### Density and volume per atom calculated for crystals of space group Pm that contain sulfur

We calculated the density and volume per atom of 13 crystals of space group Pm that contain sulfur with PET-OMat-S, using UPET 0.3.1, and collect the results in the table below.

| crystal | density (g/cm³) | volume per atom (Å³) |
|---|---|---|
| Fe3CoSe2S2 | 6.9 | 13.477 |
| Fe2Sb2PS | 6.9 | 16.861 |
| FeCoSb2PS | 6.9 | 16.977 |
| Zn2SeS | 4.6 | 21.886 |
| Zn3CdSe2S2 | 4.7 | 23.329 |
| Li2Sb2Se3S | 4.6 | 23.769 |
| Al2GaInSeS5 | 3.2 | 24.852 |
| EuGa2Se2S2 | 4.8 | 25.436 |
| Cd2Pb2Se3S | 7.2 | 26.088 |
| CdHg5S6 | 6.7 | 26.830 |
| ZnCd5Se5S | 5.2 | 28.119 |
| GaInTeS | 4.6 | 30.782 |
| Pb6Te2Se3S | 7.8 | 31.264 |

No systematic correlation between the density and the volume per atom is apparent in these data. For every crystal, the density equals the mean atomic mass divided by the volume per atom. Taking the mass in u and the volume in Å³, the quotient multiplied by 1.6605 is the density in g/cm³. The density ranges from 3.2 g/cm³ for Al2GaInSeS5 to 7.8 g/cm³ for Pb6Te2Se3S. Separating the 3 crystals that contain gallium from the rest gives mean values of the density of 4.2 g/cm³ and 6.2 g/cm³, respectively.